**Table of ionisation energy and minimum direct gap for films with (100) faces**

The table below lists ionisation energy and minimum direct gap for 9 films with (100) faces, calculated with optB88-vdW in SIESTA 5.4.2. The crystal structures had been relaxed with r2SCAN before these calculations.

```
crystal             crystal structure              film  ionisation energy (eV)  minimum direct gap (eV)
Ge(100)                      P4_32_12  11.9 Å, H-capped                    5.06                     1.06
Sr2TiSnO6(100)                 P4/mbm             8.5 Å                    6.12                     2.22
AlIn2As3(100)                   I-4m2             8.4 Å                    5.08                     1.14
AlGa4As5(100)                    Imm2             8.1 Å                    5.12                     1.18
Mg2Cd2HgTeSe4(100)                 C2             9.7 Å                    5.98                     1.31
LaZnSbO(100)                   P4/nmm             6.3 Å                    2.82                     0.42
LiC(100)                         Immm             7.3 Å                    6.07                     3.74
YClO(100)                      P4/nmm             7.7 Å                    6.79                     4.65
AlGa2Sb3(100)                    Imm2             4.3 Å                    4.91                     1.44
```

Broadly, a higher ionisation energy comes with a larger minimum direct gap in this table, although the pattern is not strict. Compare AlIn2As3(100) and AlGa2Sb3(100): ionisation energy 5.08 eV and 4.91 eV, minimum direct gap 1.14 eV and 1.44 eV. Here the crystal with the higher ionisation energy has the smaller minimum direct gap, against the trend. YClO(100) has the largest minimum direct gap here, at 4.65 eV, and LaZnSbO(100) the smallest, at 0.42 eV. Mg2Cd2HgTeSe4(100) and LiC(100) are almost equal in ionisation energy, at 5.98 eV and 6.07 eV, but clearly apart in minimum direct gap, at 1.31 eV and 3.74 eV.